# Band gap and lattice thermal conductivity at 300 K for a set of crystals of space group R3m

The values below are calculated, not measured. They give the band gap and lattice thermal conductivity at 300 K of 7 crystals of space group R3m, from r2SCAN runs in the unnamed code.

\begin{tabular}{lrr}
\hline
crystal & band gap (eV) & lattice thermal conductivity at 300 K (W/(m K)) \\
\hline
Mg2Cd2TeS3 & 0.78 & 4.7 \\
Ga7Sb2As2P3 & 0.00 & 19.2 \\
GaAl3As4 & 1.70 & 47.4 \\
Si3Ge4Pb & 0.00 & 11.8 \\
In7As6P & 0.18 & 22.0 \\
Hg5Te4Se & 0.00 & 0.7 \\
AlGa3P4 & 1.86 & 54.9 \\
\hline
\end{tabular}

Split the table in two. The 3 crystals that contain gallium have a mean band gap of 1.19 eV. The remaining ones average 0.24 eV. The table shows a trend. When the lattice thermal conductivity at 300 K is higher, the band gap is mostly larger too. Among the departures from this tendency is Ga7Sb2As2P3. Its lattice thermal conductivity at 300 K of 19.2 W/(m K) exceeds the 4.7 W/(m K) of Mg2Cd2TeS3, whereas its band gap (0.00 eV) is smaller than the 0.78 eV found for Mg2Cd2TeS3.